We calculated the Poisson's ratio, minimum optical phonon frequency and transverse speed of sound of 8 crystals that contain platinum with MACE-MPA-0. The calculations were run in MACE 0.3.16, and the results are collected in the table below. The mean atomic mass is not a result of the calculations. It follows directly from the chemical formula.

```
crystal,structure,Poisson's ratio,min. optical phonon at Γ (cm⁻¹),mean atomic mass (u),transverse speed of sound (km/s)
Pt3P2Se2,I2_13,0.386,46,115.0,1.473
Pd5PtC2,C2,0.395,55,93.9,1.706
Pt2SiGe,Pmn2_1,0.357,25,122.7,2.052
Pd3PtSi4,Amm2,0.332,82,78.3,2.581
PtWMoSi3,Amm2,0.351,72,93.2,2.675
PtIrSi2,P2_1/m,0.309,54,110.9,2.714
MnCoNiPt,Pmmm,0.274,147,91.9,2.980
Nb2PtSi2,Immm,0.326,99,87.4,3.216
```

Broadly, the mean atomic mass moves against the minimum optical phonon frequency: a higher minimum optical phonon frequency mostly goes with a lower mean atomic mass. One exception is MnCoNiPt. Its minimum optical phonon frequency is higher than that of Pd3PtSi4 (147 cm⁻¹ against 82 cm⁻¹), yet its mean atomic mass is higher (91.9 u against 78.3 u). Of the crystals listed, MnCoNiPt has the highest minimum optical phonon frequency, at 147 cm⁻¹, and Pt2SiGe has the lowest minimum optical phonon frequency, at 25 cm⁻¹.